The table below lists the formation energies of 9 crystals that contain indium, as calculated with PBE in CP2K. The column giving the mean atomic mass follows from the formula and therefore carries no computational uncertainty.

| crystal | mean atomic mass (u) | formation energy (eV/atom) |
|---|---|---|
| AlInO3 (cubic perovskite) | 38 | −1.788 |
| In6SbAs4P (Cm) | 95 | −0.219 |
| AlIn2SbAs2 (Cm) | 88 | −0.254 |
| Al2In6PN7 (Cm) | 54 | −0.147 |
| In2Tl2CdAs4Se (R3m) | 113 | −0.162 |
| ScAlIn2N4 (C2) | 45 | −0.518 |
| Al4GaInN6 (Pm) | 31 | −0.965 |
| In2SbP (R-3m) | 96 | −0.008 |
| YGa2InN4 (Pmm2) | 50 | −0.300 |

A tendency can be seen for the mean atomic mass to be higher in those crystals whose formation energy is higher. The tendency does not hold for Al2In6PN7 and In6SbAs4P. With a formation energy of −0.147 eV/atom, Al2In6PN7 exceeds In6SbAs4P (−0.219 eV/atom) in this respect, but its mean atomic mass of 54 u is lower than that of In6SbAs4P, which is 95 u. Among the crystals listed, In2SbP has the highest formation energy, at −0.008 eV/atom, and AlInO3 the lowest, at −1.788 eV/atom.